Here are the change in volume per atom, distance to the site's neighbours and substitution energy I calculated for 10 niobium-doped crystals, using MACE-MPA-0 as implemented in MACE.

```json
[
  {"crystal": "Co", "crystal structure": "fcc", "defect": "Nb-doped, cell of 27 atoms", "change in volume (%)": 2.50, "mean distance to neighbours (Å)": 2.563, "substitution energy (eV)": 0.39},
  {"crystal": "ZrWC2", "crystal structure": "R-3m", "defect": "Nb-doped, cell of 28 atoms", "change in volume (%)": -0.65, "mean distance to neighbours (Å)": 2.277, "substitution energy (eV)": 0.96},
  {"crystal": "RuO2", "crystal structure": "P4_2/mnm", "defect": "Nb-doped, cell of 24 atoms", "change in volume (%)": 1.50, "mean distance to neighbours (Å)": 2.023, "substitution energy (eV)": -4.19},
  {"crystal": "Hf4TiC5", "crystal structure": "R-3m", "defect": "Nb-doped, cell of 30 atoms", "change in volume (%)": -0.72, "mean distance to neighbours (Å)": 2.280, "substitution energy (eV)": 0.76},
  {"crystal": "Hf3TiN4", "crystal structure": "Pmmm", "defect": "Nb-doped, cell of 32 atoms", "change in volume (%)": -0.19, "mean distance to neighbours (Å)": 2.283, "substitution energy (eV)": 1.46},
  {"crystal": "ZrSiC2", "crystal structure": "R3m", "defect": "Nb-doped, cell of 28 atoms", "change in volume (%)": -1.09, "mean distance to neighbours (Å)": 2.055, "substitution energy (eV)": -0.68},
  {"crystal": "TiTaSi2", "crystal structure": "Immm", "defect": "Nb-doped, cell of 32 atoms", "change in volume (%)": 0.51, "mean distance to neighbours (Å)": 2.840, "substitution energy (eV)": 0.44},
  {"crystal": "MoN2", "crystal structure": "P6_3/mmc", "defect": "Nb-doped, cell of 24 atoms", "change in volume (%)": 1.72, "mean distance to neighbours (Å)": 2.187, "substitution energy (eV)": -1.40},
  {"crystal": "TiO2", "crystal structure": "I4_1/amd", "defect": "Nb-doped, cell of 30 atoms", "change in volume (%)": 2.25, "mean distance to neighbours (Å)": 2.014, "substitution energy (eV)": 1.51},
  {"crystal": "HfZn2", "crystal structure": "cubic Laves", "defect": "Nb-doped, cell of 24 atoms", "change in volume (%)": -1.03, "mean distance to neighbours (Å)": 3.041, "substitution energy (eV)": 0.22}
]
```

As far as this table goes, the distance to the site's neighbours shows no clear dependence on the change in volume per atom. No crystal in the table has a change in volume per atom above that of Nb-doped Co, which is 2.50 %, or below that of Nb-doped ZrSiC2, which is −1.09 %.